Calculated mean nearest-neighbour distance and work function of films that contain cadmium

Calculations with PBE in VASP were performed for 10 films that contain cadmium, and the resulting mean nearest-neighbour distance and work function are collected in the table below.

| crystal | crystal structure | film | mean nearest-neighbour distance (Å) | work function (eV) |
|---|---|---|---|---|
| CaCdSb4(010) | – | 9 Å, Cd at the surface | 2.935 | 4.216 |
| CdSnSb2(11-20) | – | 7 Å, Sb at the surface | 2.828 | 4.739 |
| CdNiSb4(001) | P2_1/c | 6.6 Å | 2.592 | 4.631 |
| Cd2AgAu(111) | – | 7 Å, Cd at the surface | 2.927 | 4.150 |
| Mg2Zn3Cd3(111) | – | 10 Å, Zn at the surface | 2.959 | 3.969 |
| AlGaCd(001) | – | 9 Å, Cd at the surface | 2.861 | 3.811 |
| CdPbBi2(001) | – | 13 Å, Cd at the surface | 3.121 | 4.162 |
| Mg3ScCd2(110) | – | 8 Å, Sc at the surface | 3.000 | 3.425 |
| CdHg(11-20) | R-3m | 10.6 Å | 3.040 | 4.043 |
| Ti2Cd(110) | I4/mmm | 10.1 Å | 2.813 | 3.873 |

No clear relation between the work function and the mean nearest-neighbour distance is seen in this table. The 3 crystals that contain antimony have a mean work function of 4.529 eV, the others one of 3.919 eV. The work function ranges from 3.425 eV for Mg3ScCd2(110) to 4.739 eV for CdSnSb2(11-20).